This covers 10 crystals of space group Amm2. For each one the table gives static permittivity, refractive index and effective electron mass, calculated with PBEsol in VASP 6.6.1.

```
crystal    static relative permittivity  long-wavelength refractive index  electron mass (mₑ)
VIn2PO8                               9                             1.934                0.52
Mg2ZnCdO4                             8                             1.977                0.25
Ba2ScNbO6                            34                             2.273                1.06
ZrHf3O8                              58                             2.291                0.85
BaCaTi2O6                            37                             2.341                0.67
AlGa2BN4                             18                             2.348                0.43
Ga3AlN4                              10                             2.351                0.20
Y3BiS2O4                             54                             2.595                1.05
Al3InP4                              11                             2.984                0.33
AlGa2InP4                            13                             3.195                0.24
```

If you sort by static permittivity, the effective electron mass mostly rises along with it. A higher static permittivity tends to mean a larger effective electron mass. It doesn't hold for every pair. AlGa2InP4 has a static permittivity of 13 and VIn2PO8 one of 9. Still, the effective electron mass of AlGa2InP4 (0.24 mₑ) is smaller than that of VIn2PO8 (0.52 mₑ).

For effective electron mass, Ba2ScNbO6 is at the top with 1.06 mₑ. Ga3AlN4 is at the bottom with 0.20 mₑ. The mean effective electron mass is 0.30 mₑ for the 4 crystals that contain aluminium. For all others it is 0.73 mₑ.